Calculations with PBE in VASP 6.6.1 gave the volume per atom and density shown here for 13 crystals that contain sulfur. The mean atomic mass follows directly from the formula of each crystal and is not a result of the calculations.

\begin{tabular}{lrrr}
\hline
crystal & mean atomic mass (u) & volume per atom (Å³) & density (g/cm³) \\
\hline
Hg2SeS (P3m1) & 128.1 & 28.927 & 7.4 \\
SnPb2Se2S (P3m1) & 120.5 & 28.365 & 7.1 \\
AlAuTeS (R3m) & 95.9 & 27.180 & 5.9 \\
Sc2GeTe3S (Imm2) & 82.5 & 27.789 & 4.9 \\
BaHfS3 (I4/mcm) & 82.4 & 24.694 & 5.5 \\
MnHgS2 (Cm) & 79.9 & 23.883 & 5.6 \\
SnS (rock salt) & 75.4 & 25.012 & 5.0 \\
CoSbS (Pmn2\_1) & 70.9 & 17.196 & 6.8 \\
EuZnS2 (R-3m) & 70.4 & 20.928 & 5.6 \\
La3AgSiS7 (P6\_3) & 64.8 & 23.169 & 4.6 \\
ZrTi2PbS6 (P4/mmm) & 58.7 & 20.297 & 4.8 \\
Sr2MgReS6 (I4/m) & 57.8 & 21.909 & 4.4 \\
MgCu2SnS4 (P-3m1) & 49.8 & 23.247 & 3.6 \\
\hline
\end{tabular}

Crystals with a higher density tend to have a higher mean atomic mass. Against the trend, CoSbS, although its density (6.8 g/cm³) is higher than that of Sc2GeTe3S (4.9 g/cm³), has a mean atomic mass of 70.9 u, which is lower than the 82.5 u of Sc2GeTe3S. For Sc2GeTe3S the volume per atom is 27.789 Å³, for CoSbS it is 17.196 Å³. This difference outweighs the higher mean atomic mass of Sc2GeTe3S and makes Sc2GeTe3S the less dense crystal. EuZnS2 and SnS also depart from the tendency. EuZnS2 has the higher density (5.6 g/cm³ vs. 5.0 g/cm³) but the lower mean atomic mass (70.4 u vs. 75.4 u). That SnS is less dense than EuZnS2 despite heavier atoms is due to the volume per atom, which is 25.012 Å³ in SnS and 20.928 Å³ in EuZnS2. MgCu2SnS4 has the lowest density in the table, at 3.6 g/cm³. The highest density, 7.4 g/cm³, is found for Hg2SeS.